## Point defects in crystals that contain iodine: distance to the site's neighbours and change in volume per atom

The table below lists distance to the site's neighbours and change in volume per atom for 11 point defects in crystals that contain iodine, calculated with PBE+D3(BJ) in VASP 6.6.1.

| crystal | crystal structure | defect | mean distance to neighbours (Å) | change in volume (%) |
|---|---|---|---|---|
| RhAsI | P3m1 | Ge-doped, cell of 27 atoms | 2.43 | 0.3 |
| NiIBr | R3m | Te-doped, cell of 24 atoms | 2.59 | -1.7 |
| VInP2I2 | P-6m2 | Se-doped, cell of 24 atoms | 2.70 | -1.1 |
| BiI | C2/m | Sn-doped, cell of 24 atoms | 3.13 | -1.1 |
| InAgI4 | P-3m1 | Te-doped, cell of 36 atoms | 2.93 | -0.6 |
| SbSeI | Pnma | Bi-doped, cell of 24 atoms | 3.02 | 1.9 |
| Mg2IBr3 | P3m1 | 25% S | 2.49 | -2.9 |
| BiTeI | P6_3mc | S-doped, cell of 24 atoms | 2.80 | -2.4 |
| CuI | P3m1 | 16.7% Te | 2.58 | -1.8 |
| LaIBr | P-6m2 | Zr-doped, cell of 24 atoms | 3.01 | -3.0 |
| Bi2TeI | R-3m | 25% Br | 2.97 | 0.5 |

I see no consistent connection between distance to the site's neighbours and change in volume per atom in these data.